### Crystals of the CsCl type and their calculated density and lattice parameter a

The density and lattice parameter a given below for 15 crystals of the CsCl type come from calculations with r2SCAN+rVV10 in VASP.

```
crystal	density (g/cm³)	a (Å)
LiF	2.78	2.49
AlO	3.50	2.73
HfN	14.72	2.79
BAs	5.72	2.92
LaN	8.09	3.15
BBi	9.62	3.36
PbS	8.37	3.62
CaSe	4.15	3.62
CuI	6.63	3.63
CdTe	7.60	3.74
PbSe	9.03	3.75
LaAg	7.52	3.79
TlCl	7.27	3.80
SnTe	7.32	3.82
TlBr	7.64	3.95
```

TlBr stands out with the largest lattice parameter a, 3.95 Å, whereas the smallest value, 2.49 Å, is found for LiF. Across this set, knowing the density of a crystal says little about its lattice parameter a.